The table below lists the Poisson's ratio and Young's modulus of 12 crystals that contain niobium, calculated with SevenNet-0 in SevenNet.

| crystal | structure | Poisson's ratio | Young's modulus (GPa) |
|---|---|---|---|
| Sr2ZrNbO6 | C2/m | 0.332 | 150.73 |
| LiTaNbAgO6 | R3 | 0.332 | 102.27 |
| TiNb3Ru4 | P4/mmm | 0.450 | 69.70 |
| Nb2SiS | Imm2 | 0.322 | 123.89 |
| Nb3Pt2Mo3 | R32 | 0.415 | 117.90 |
| Ta6Nb | R-3 | 0.473 | 31.59 |
| Ta2NbVC2 | P3m1 | 0.348 | 179.63 |
| Hf2Ti2NbC4N | Imm2 | 0.277 | 348.52 |
| TiNbCu2 | P4mm | 0.421 | 78.24 |
| NbW4MoSi8Ge4 | Amm2 | 0.362 | 155.96 |
| LaNbSe4 | C2/c | 0.370 | 36.65 |
| Nb2Mn | P-3m1 | 0.414 | 77.51 |

Among these crystals, Ta6Nb has the lowest Young's modulus (31.59 GPa) and Hf2Ti2NbC4N the highest (348.52 GPa). In most cases a crystal with a higher Young's modulus than another has a lower Poisson's ratio. One pair that goes against it is Ta2NbVC2 (Young's modulus 179.63 GPa, Poisson's ratio 0.348) and Nb2SiS (Young's modulus 123.89 GPa, Poisson's ratio 0.322). Ta2NbVC2 has the higher Young's modulus, yet its Poisson's ratio is higher.